The longitudinal speed of sound, elastic constant C33 and density of crystals of space group P-6m2

The table below lists the longitudinal speed of sound, elastic constant C33 and density of 12 crystals of space group P-6m2, as calculated with PET-OMAD-S in UPET. No calculation was needed for the mean atomic mass, which was derived from the formula of each crystal.

| crystal | longitudinal speed of sound (km/s) | mean atomic mass (u) | C33 (GPa) | density (g/cm³) |
|---|---|---|---|---|
| W3Mo5N8 | 7.05 | 71.5 | 664 | 11.99 |
| Ta3MoN4 | 6.49 | 86.9 | 683 | 13.80 |
| CuRh3 | 5.83 | 93.1 | 400 | 11.82 |
| NiRu2Mo | 6.09 | 89.2 | 479 | 11.21 |
| Ti2NCl | 7.52 | 36.3 | 251 | 5.06 |
| NiIr3 | 5.19 | 158.8 | 520 | 19.86 |
| Al6RhIr | 5.71 | 57.1 | 248 | 6.65 |
| Zr4AlGe | 5.22 | 77.4 | 214 | 6.63 |
| TaW2CN2 | 6.36 | 98.1 | 743 | 15.75 |
| HfTi7S8 | 7.22 | 48.1 | 330 | 5.46 |
| TaMo2CN2 | 7.33 | 68.8 | 727 | 11.18 |
| Zr5MoN6 | 7.34 | 53.0 | 419 | 7.75 |

Crystals with a higher longitudinal speed of sound tended to have a lower mean atomic mass. This tendency did not hold for Ta3MoN4 and Al6RhIr. Although Ta3MoN4 had the higher longitudinal speed of sound (6.49 km/s against 5.71 km/s), its mean atomic mass of 86.9 u was higher than the 57.1 u of Al6RhIr. TaW2CN2 and Zr4AlGe formed another exception. Even though TaW2CN2 showed a higher longitudinal speed of sound than Zr4AlGe (6.36 km/s and 5.22 km/s), the mean atomic mass calculated for TaW2CN2, 98.1 u, was higher than the 77.4 u calculated for Zr4AlGe. For the 6 crystals in the table that contain nitrogen, the longitudinal speed of sound averaged 7.01 km/s. The remaining crystals averaged 5.88 km/s. Although their longitudinal speed of sound was almost identical, 5.19 km/s for NiIr3 and 5.22 km/s for Zr4AlGe, the two differed clearly in mean atomic mass, with 158.8 u against 77.4 u. The longitudinal speed of sound ranged from 5.19 km/s for NiIr3 to 7.52 km/s for Ti2NCl.